## A table of crystals of space group Pm that contain germanium and their volume per atom, formation energy and lattice parameter b

Here we look at 7 crystals of space group Pm that contain germanium. For each one, the table gives the volume per atom, formation energy and lattice parameter b, calculated with PBE using the unnamed plane-wave code.

| crystal | volume per atom (Å³) | formation energy (eV/atom) | b (Å) |
|---|---|---|---|
| Co2Ni2SiGe | 11.33 | -0.3432 | 3.746 |
| Ni7IrSi6Ge2 | 12.92 | -0.4671 | 3.397 |
| Co2Pd2SiGe | 13.17 | -0.3671 | 3.786 |
| Co2Pt2SiGe | 13.27 | -0.3532 | 3.831 |
| Ni2Pt4Si5Ge | 14.16 | -0.4845 | 3.416 |
| PdPt5Si5Ge | 15.06 | -0.5479 | 3.479 |
| Pt6Si5Ge | 15.10 | -0.5660 | 3.483 |

The volume per atom and the formation energy tend to move in opposite directions: where the volume per atom is larger, the formation energy is mostly lower. The trend is not followed by Co2Pt2SiGe and Ni7IrSi6Ge2. The volume per atom of Co2Pt2SiGe is larger (13.27 Å³, against 12.92 Å³ for Ni7IrSi6Ge2), while the formation energy of Co2Pt2SiGe, at -0.3532 eV/atom, is higher than the -0.4671 eV/atom of Ni7IrSi6Ge2. The largest volume per atom belongs to Pt6Si5Ge (15.10 Å³), and the smallest to Co2Ni2SiGe (11.33 Å³). In the series Co2Ni2SiGe 11.33 Å³, Co2Pd2SiGe 13.17 Å³, Co2Pt2SiGe 13.27 Å³, one element moves down its group step by step, and the volume per atom increases with each step. The crystals that contain platinum, 4 in all, have a mean volume per atom of 14.40 Å³, while the other crystals have a mean of 12.47 Å³. One thing to know about PBE: it usually overestimates volumes slightly, and so it underestimates densities slightly. Calculations of this kind say nothing about whether each of these crystals can be made, and some of them exist only on paper.